**Crystals of three elements: volume per atom and formation energy**

For 14 crystals of three elements, the table gives the volume per atom and formation energy as calculated with MACE-MPA-0+D3(BJ) using MACE 0.3.16.

| crystal | structure | volume per atom (Å³) | formation energy (eV/atom) |
|---|---|---|---|
| InAgI4 | P2/m | 34.0 | -0.7108 |
| ZnHg4Te5 | Imm2 | 33.9 | -0.1472 |
| BiSI | Pnma | 30.4 | -0.6738 |
| Ga3AsP2 | Cc | 21.1 | -0.3874 |
| Al5InP6 | Cm | 21.1 | -0.5072 |
| W3MoSe8 | Pmm2 | 20.7 | -0.6259 |
| Zn3SO2 | Cmc2_1 | 14.0 | -1.2951 |
| LuInO3 | R32 | 13.3 | -2.8426 |
| Y2Si2O7 | C2/m | 13.2 | -3.4593 |
| SiCO4 | Imm2 | 12.6 | -1.8896 |
| ScAgO2 | I4_1/amd | 12.5 | -2.2478 |
| Mg2As2O7 | C2/m | 12.1 | -2.0627 |
| ScInN2 | R-3m | 11.8 | -0.9657 |
| TiZnO3 | R3c | 10.4 | -2.5471 |

At 34.0 Å³, the volume per atom of InAgI4 is the largest in the table. That of TiZnO3, at 10.4 Å³, is the smallest. The formation energy and the volume per atom mostly rise together across the table. Compared with LuInO3, ScInN2 has the higher formation energy (-0.9657 eV/atom against -2.8426 eV/atom) and still the smaller volume per atom (11.8 Å³ against 13.3 Å³). For the 7 crystals that contain oxygen, the mean volume per atom comes to 12.6 Å³. For the others it comes to 24.7 Å³.